Calculations with PET-MAD-S 1.6 in UPET 0.3.1 give the defect formation energy and outward shift of the neighbours of the 14 point defects in crystals that contain magnesium listed below.

| crystal | crystal structure | defect | defect formation energy (eV) | mean outward shift of neighbours (Å) |
|---|---|---|---|---|
| MgZnSeS | P3m1 | Se vacancy (next to 1 Mg and 3 Zn), cell of 47 atoms | 4.242 | −0.21 |
| Mg2Zn2SeS3 | P3m1 | Se vacancy, cell of 31 atoms | 4.041 | −0.29 |
| Mg2TeSe | Pmn2_1 | Mg vacancy (next to 1 Se and 3 Te), cell of 31 atoms | 3.881 | −0.19 |
| MgZnTe2 | P3m1 | Mg vacancy, cell of 35 atoms | 3.494 | −0.24 |
| Mg3Cu3As4 | P-43m | Mg vacancy, cell of 39 atoms | 1.958 | −0.24 |
| LiMg3Ag4 | Im-3m | Mg vacancy, cell of 31 atoms | 1.574 | −0.10 |
| Mg2Ge | antifluorite | Ge-on-Mg antisite, cell of 24 atoms | 1.295 | 0.01 |
| Mg2Sn2As3 | R3m | Mg vacancy (3-fold site), cell of 27 atoms | 1.253 | 0.04 |
| MgTe | rock salt | Mg vacancy, cell of 53 atoms | 0.570 | 0.08 |
| MgCuPI | Pmm2 | P vacancy, cell of 31 atoms | 0.469 | 1.11 |
| MgCu2 | cubic Laves | Cu-on-Mg antisite, cell of 24 atoms | 0.420 | −0.04 |
| MgRh | CsCl type | Rh vacancy, cell of 31 atoms | 0.262 | −0.02 |
| Mg2Pb | CdI2 type | Mg-on-Pb antisite, cell of 27 atoms | −0.038 | −0.05 |
| MgZnO2 | P3m1 | Mg-on-Zn antisite (site 2 of 2), cell of 32 atoms | −2.437 | −0.01 |

The largest outward shift of the neighbours belongs to the P vacancy in MgCuPI (1.11 Å), the smallest outward shift of the neighbours to the Se vacancy in Mg2Zn2SeS3 (−0.29 Å). There is a tendency for the outward shift of the neighbours to be smaller in crystals whose defect formation energy is higher. The Mg vacancy in Mg2Sn2As3 and the Mg-on-Pb antisite in Mg2Pb go against the tendency. With 1.253 eV against −0.038 eV, the defect formation energy of the Mg vacancy in Mg2Sn2As3 is higher, while its outward shift of the neighbours, 0.04 Å, is larger than that of the Mg-on-Pb antisite in Mg2Pb, −0.05 Å. Averaged over the 3 crystals that contain copper, the outward shift of the neighbours is 0.28 Å. For the remaining crystals it is −0.09 Å. Each defect is neutral. Atoms removed or added are exchanged with the pure elements, and the energies refer to this exchange.